Volume per atom and density of crystals of two elements

The table below gives the volume per atom and density of 9 crystals of two elements, calculated with PBE in the unnamed plane-wave code. The mean atomic mass is not a calculated result but follows directly from the chemical formula.

| crystal | structure | volume per atom (Å³) | mean atomic mass (u) | density (g/cm³) |
|---|---|---|---|---|
| MgS | zinc blende | 23.1 | 28 | 2.0 |
| NaFe | CsCl type | 19.7 | 39 | 3.3 |
| Si2As | Pmmn | 25.5 | 44 | 2.8 |
| Ga2P3 | Pm-3m | 21.5 | 46 | 3.6 |
| ZrO | P6_3mc | 15.6 | 54 | 5.7 |
| Ga2Cl | antifluorite | 29.6 | 58 | 3.3 |
| GaAs2 | R-3m | 21.0 | 73 | 5.8 |
| CdMo | CsCl type | 17.7 | 104 | 9.8 |
| Cs5I2 | P6/mmm | 97.7 | 131 | 2.2 |

At 9.8 g/cm³, the density of CdMo exceeds that of every other entry, and at 2.0 g/cm³, the density of MgS is below all the rest. There is a general tendency for the volume per atom to be smaller where the density is higher, although the pattern is not strict. Ga2Cl and MgS illustrate an exception: the density of Ga2Cl (3.3 g/cm³) is higher than that of MgS (2.0 g/cm³), but the volume per atom of Ga2Cl (29.6 Å³) is larger than that of MgS (23.1 Å³). Mean atomic mass decides the comparison here. At 58 u for Ga2Cl and 28 u for MgS, it more than offsets the larger volume per atom of Ga2Cl, which is why Ga2Cl is denser.